# Computed band gaps for crystals that contain silicon

I've put the band gaps of 6 crystals that contain silicon into the table below. The figures come from G0W0@PBE calculations run in VASP 6.6.1. Bear in mind that the structures were relaxed with a different method, HSE06, before these runs. I worked out the mean atomic mass from each formula, so it isn't a product of the calculations.

| crystal | band gap (eV) | mean atomic mass (u) |
|---|---|---|
| Cd4SiGeO8 (P2/m) | 1.84 | 48.5 |
| SiGe4Sn3C8 (Fmm2) | 1.95 | 48.2 |
| SiGe2SnC4 (I2_12_12_1) | 1.99 | 42.5 |
| Si3Ge4SnC8 (Fmm2) | 2.19 | 36.8 |
| GeSiC2 (P-4m2) | 2.11 | 31.2 |
| SiO2 (I-42d) | 8.94 | 20.0 |

On the whole, crystals with a higher mean atomic mass have a smaller band gap, though not without exceptions. There are exceptions, such as Si3Ge4SnC8 compared with GeSiC2. The mean atomic mass is higher for Si3Ge4SnC8, at 36.8 u rather than 31.2 u, and yet the band gap is larger, at 2.19 eV rather than 2.11 eV. The band gap is largest for SiO2, at 8.94 eV, and smallest for Cd4SiGeO8, at 1.84 eV.